Minimum optical phonon frequency and density of crystals of space group Pmm2

Using MACE 0.3.16, the minimum optical phonon frequency and density of the 8 crystals of space group Pmm2 collected in this table were computed with MACE-MPA-0+D3(BJ). Unlike the other columns, the mean atomic mass comes from the formula alone, not from the calculations.

| crystal | min. optical phonon at Γ (cm⁻¹) | density (g/cm³) | mean atomic mass (u) |
|---|---|---|---|
| BaSrTi2O6 | -56.01 | 5.52 | 42 |
| Ti2BrN2Cl | 81.65 | 3.82 | 40 |
| InB3PN3 | -140.57 | 3.65 | 28 |
| Mg2ZrSiO6 | -128.29 | 3.63 | 26 |
| GaB3PN3 | 43.97 | 3.02 | 22 |
| GaB3P2N2 | -135.58 | 2.93 | 24 |
| AlB3PN3 | -232.83 | 2.52 | 17 |
| AlB3P2N2 | -170.72 | 2.34 | 19 |

Among these crystals, Ti2BrN2Cl has the highest minimum optical phonon frequency, 81.65 cm⁻¹, and AlB3PN3 the lowest minimum optical phonon frequency, -232.83 cm⁻¹. Moving to entries with a higher density, one usually finds that the minimum optical phonon frequency is higher as well. An exception is InB3PN3: its density (3.65 g/cm³) is higher than that of GaB3PN3 (3.02 g/cm³), yet its minimum optical phonon frequency, -140.57 cm⁻¹, is lower than that of GaB3PN3 (43.97 cm⁻¹). A mean minimum optical phonon frequency of -127.15 cm⁻¹ is found for the 5 entries that contain boron, while the remaining entries give -34.22 cm⁻¹. No uniform trend of the minimum optical phonon frequency accompanies the steps down the group in AlB3PN3 -232.83 cm⁻¹, GaB3PN3 43.97 cm⁻¹, InB3PN3 -140.57 cm⁻¹. By convention, the phonon frequencies below report imaginary modes as negative numbers, and these mark the structure as unstable in this form.